**Data memo: Young's modulus and formation energy of crystals that contain tungsten**

The table lists the Young's modulus and formation energy of 15 crystals that contain tungsten, calculated with PET-OMat-S in UPET 0.3.1. The mean atomic mass is given for reference. It comes from the formula, not from the calculations.

\begin{tabular}{lrrr}
\hline
crystal & Young's modulus (GPa) & mean atomic mass (u) & formation energy (eV/atom) \\
\hline
Al4W4Bi3Sb (Imm2) & 228 & 132.67 & 0.406 \\
ScVW (Imma) & 79 & 93.25 & 0.111 \\
Co3Ni3W2 (Pmmm) & 266 & 90.07 & 0.006 \\
W5Mo2 (Fmmm) & 348 & 158.73 & -0.005 \\
TiAlW4 (Cmmm) & 217 & 135.03 & -0.017 \\
TaNbWC3 (P-62m) & 352 & 82.29 & -0.055 \\
Pt2WMo5 (P-4m2) & 209 & 131.72 & -0.104 \\
HfAl2W3C2 (P3m1) & 254 & 101.00 & -0.219 \\
HfTaW2Si4 (Pm) & 246 & 104.93 & -0.282 \\
W3Mo5N8 (C2/m) & 545 & 71.46 & -0.410 \\
TaRh6W (P4/mmm) & 374 & 122.78 & -0.427 \\
Cr2WB3 (Amm2) & 448 & 53.38 & -0.452 \\
TiTaWC3 (C2/m) & 445 & 74.78 & -0.506 \\
TaWMo2P4 (Amm2) & 333 & 85.07 & -0.657 \\
ZrWN2 (Pmm2) & 445 & 75.77 & -0.943 \\
\hline
\end{tabular}

Crystals with a higher mean atomic mass mostly have a lower Young's modulus. W5Mo2 departs from the tendency relative to ScVW: a higher mean atomic mass (158.73 u against 93.25 u) with a higher Young's modulus (348 GPa against 79 GPa).

The Young's modulus ranges from 79 GPa for ScVW to 545 GPa for W3Mo5N8. For the 3 crystals that contain aluminium, the mean Young's modulus is 233 GPa, compared with 341 GPa for the others.